# Band gaps of crystals of three elements

Given below are band gaps of 10 crystals of three elements, as calculated with HSE03 using VASP 6.6.1. Structures were relaxed beforehand with r2SCAN, not with the method used here. No calculation was needed for the mean atomic mass, which follows directly from the formula.

| crystal | structure | mean atomic mass (u) | band gap (eV) |
|---|---|---|---|
| Si2GeN4 | Pm | 26.4 | 5.0 |
| PtSnO4 | P2/m | 63.0 | 1.3 |
| ZnGeAs2 | I-42d | 72.0 | 0.9 |
| Sc4AsN3 | Cm | 37.1 | 1.7 |
| HfPdSi | Pnma | 104.3 | 0.0 |
| HfTiSe4 | P2_1/m | 90.4 | 0.9 |
| W2MoSi6 | C222 | 70.2 | 0.2 |
| Nb6AlPb | Pm-3 | 99.0 | 0.0 |
| CsMgF3 | cubic perovskite | 42.8 | 8.8 |
| Na2Se2S | Cmc2_1 | 47.2 | 1.4 |

Where the band gap is larger, the mean atomic mass is usually lower. The trend is not followed by HfTiSe4 and W2MoSi6. The band gap of HfTiSe4 is larger (0.9 eV, against 0.2 eV for W2MoSi6), while the mean atomic mass of HfTiSe4, at 90.4 u, is higher than the 70.2 u of W2MoSi6.